### Formation energy, band gap and mean nearest-neighbour distance of crystals that contain magnesium

Here you will find 14 crystals that contain magnesium, each with its formation energy, band gap and mean nearest-neighbour distance as calculated in SIESTA 5.4.2 at the WC level.

| crystal | structure | formation energy (eV/atom) | band gap (eV) | mean nearest-neighbour distance (Å) |
|---|---|---|---|---|
| LiMgF3 | cubic perovskite | -3.1975 | 5.896 | 2.1084 |
| Mg3HgF8 | C2/m | -3.1014 | 3.546 | 2.0287 |
| Mg5Se4S | I-4m2 | -1.3061 | 2.611 | 2.5600 |
| Mg3ZnO4 | Pm-3m | -2.5491 | 2.282 | 2.1242 |
| MgCdS2 | R3m | -1.0441 | 1.922 | 2.4848 |
| Mg5Cd3Te8 | P222 | -0.6116 | 1.767 | 2.7908 |
| MgHgO2 | R-3m | -1.6411 | 1.718 | 2.0221 |
| CaMgHN | I-4m2 | -0.8514 | 1.305 | 2.2507 |
| MgHgSi2S5O | P1 | -0.8964 | 0.734 | 2.1759 |
| MgGa2As2 | R-3m | -0.3392 | 0.000 | 2.5609 |
| Mg2Cu3Ag | R-3m | -0.1124 | 0.000 | 2.6414 |
| YMgPt | P-62m | -0.9438 | 0.000 | 2.8281 |
| MgCu2 | cubic Laves | -0.1506 | 0.000 | 2.5998 |
| MgAg2 | cubic Laves | -0.1111 | 0.000 | 2.8798 |

- Crystals with a higher formation energy mostly have a smaller band gap.
- Mg5Cd3Te8 and YMgPt go against this: Mg5Cd3Te8 has a formation energy of -0.6116 eV/atom and YMgPt one of -0.9438 eV/atom, but the band gap is 1.767 eV for Mg5Cd3Te8 and 0.000 eV for YMgPt, so that of Mg5Cd3Te8 is larger.
- Likewise, MgCdS2 does not follow the pattern relative to MgHgO2. Its formation energy is higher (-1.0441 eV/atom, compared with -1.6411 eV/atom for MgHgO2), and yet its band gap of 1.922 eV is larger than the value of 1.718 eV for MgHgO2.